## Computed band gaps for crystals that contain nitrogen

Using G0W0@PBE in VASP 6.6.1, we calculated the band gaps of 9 crystals that contain nitrogen, and the results are collected in the table below. Each structure had first been relaxed with rVV10, a separate method from that used for the calculations themselves. The mean atomic mass is given by the formula of each crystal, not by the calculations.

```json
[
  {"crystal": "BN", "structure": "rock salt", "mean atomic mass (u)": 12.41, "band gap (eV)": 1.46},
  {"crystal": "AlB2PN2", "structure": "Cm", "mean atomic mass (u)": 17.93, "band gap (eV)": 2.40},
  {"crystal": "GaN", "structure": "zinc blende", "mean atomic mass (u)": 41.87, "band gap (eV)": 2.41},
  {"crystal": "AlN", "structure": "P6_3/mmc", "mean atomic mass (u)": 20.49, "band gap (eV)": 3.26},
  {"crystal": "AlBN2", "structure": "Amm2", "mean atomic mass (u)": 16.45, "band gap (eV)": 4.45},
  {"crystal": "AlN", "structure": "zinc blende", "mean atomic mass (u)": 20.49, "band gap (eV)": 4.71},
  {"crystal": "BN", "structure": "P6_3/mmc", "mean atomic mass (u)": 12.41, "band gap (eV)": 5.16},
  {"crystal": "AlN", "structure": "wurtzite", "mean atomic mass (u)": 20.49, "band gap (eV)": 5.53},
  {"crystal": "BN", "structure": "wurtzite", "mean atomic mass (u)": 12.41, "band gap (eV)": 6.79}
]
```

BN (wurtzite) has the largest band gap in the table, 6.79 eV, and BN (rock salt) the smallest band gap, 1.46 eV. As far as this table goes, the mean atomic mass and the band gap seem to be unrelated.